Minimum direct gaps for a set of crystals that contain germanium

Calculations with HSE06 in VASP gave the minimum direct gaps of 9 crystals that contain germanium, which are listed here. Prior to these calculations, the structures were relaxed with PBEsol. The mean atomic mass is derived from the formula of each crystal and is not a calculated quantity.

| crystal | structure | minimum direct gap (eV) | mean atomic mass (u) |
|---|---|---|---|
| Ge2Sb2Te4Se | Cm | 0.4 | 109 |
| Si5Ge3 | Pmm2 | 1.2 | 45 |
| GeSnO4 | Cmmm | 2.8 | 43 |
| ZrGeO3 | cubic perovskite | 2.8 | 42 |
| ZnGeO3 | R-3 | 4.5 | 37 |
| MgGeO3 | C2/m | 4.5 | 29 |
| SiGeN2O | P2_1 | 5.5 | 29 |
| MgTi2GeO6 | R3 | 3.0 | 29 |
| Mg2SiGeO6 | R3 | 6.6 | 25 |

The largest minimum direct gap in the table belongs to Mg2SiGeO6, at 6.6 eV. The smallest minimum direct gap belongs to Ge2Sb2Te4Se, at 0.4 eV. Crystals with a higher mean atomic mass tend to have a smaller minimum direct gap.

The tendency does not hold for ZnGeO3 and MgTi2GeO6. Although ZnGeO3 has the higher mean atomic mass, 37 u compared with 29 u, its minimum direct gap of 4.5 eV is larger than the 3.0 eV of MgTi2GeO6. For the 3 crystals that contain magnesium, the mean minimum direct gap is 4.7 eV. For the remaining crystals it is 2.9 eV.